The table lists substitution energy, density of states near the Fermi level, distance to the site's neighbours and change in volume per atom for 13 sulfur-doped crystals, calculated with PBEsol in the unnamed plane-wave code.

```
crystal  crystal structure                     defect  substitution energy (eV)  DOS within 0.4 eV of the Fermi level (states/eV per atom)  mean distance to neighbours (Å)  change in volume (%)
AlP              NiAs type  S-doped, cell of 48 atoms                      -1.2                                                      0.132                            2.563                 0.055
Si3GeC                  Cm  S-doped, cell of 30 atoms                      -0.6                                                      0.144                            2.419                 3.776
WP2                 Cmc2_1  S-doped, cell of 36 atoms                       0.3                                                      0.181                            2.163                 0.003
Nb4WCN4               P3m1  S-doped, cell of 40 atoms                      -0.3                                                      0.192                            2.327                 1.844
TiC              rock salt  S-doped, cell of 54 atoms                      -0.5                                                      0.193                            2.294                 1.700
Nb2AsP                Imm2  S-doped, cell of 36 atoms                      -1.0                                                      0.273                            2.541                -0.667
CdSe             rock salt  S-doped, cell of 54 atoms                      -0.1                                                      0.283                            2.747                -0.443
TiTaCN                 R3m  S-doped, cell of 28 atoms                       1.3                                                      0.382                            2.397                 3.263
IrO2              P4_2/mnm  S-doped, cell of 24 atoms                       2.1                                                      0.458                            2.115                 3.713
Ba2IrO4             I4/mmm  S-doped, cell of 35 atoms                       2.0                                                      0.468                            2.315                 3.019
Ti2N              I4_1/amd  S-doped, cell of 30 atoms                       2.5                                                      0.501                            2.232                 3.399
TiMoN                 Imma  S-doped, cell of 30 atoms                       2.2                                                      0.557                            2.284                 2.677
TiSe             NiAs type  S-doped, cell of 36 atoms                      -0.7                                                      0.609                            2.481                -0.722
```

Of all entries, S-doped Ti2N has the highest substitution energy (2.5 eV) and S-doped AlP the lowest substitution energy (-1.2 eV). Crystals with a larger distance to the site's neighbours mostly have a lower substitution energy. S-doped CdSe and S-doped Si3GeC go against this. The distance to the site's neighbours is 2.747 Å for S-doped CdSe and 2.419 Å for S-doped Si3GeC, while the substitution energy is -0.1 eV for S-doped CdSe and -0.6 eV for S-doped Si3GeC, so S-doped CdSe has the higher substitution energy despite its larger distance to the site's neighbours. A close match in distance to the site's neighbours does not mean a close substitution energy: S-doped Si3GeC (2.419 Å, -0.6 eV) and S-doped TiTaCN (2.397 Å, 1.3 eV) show this. For the 3 crystals that contain phosphorus, the mean substitution energy is -0.6 eV. For all other crystals it is 0.8 eV. All defects here are neutral. Their energies are given for atoms exchanged with the pure elements.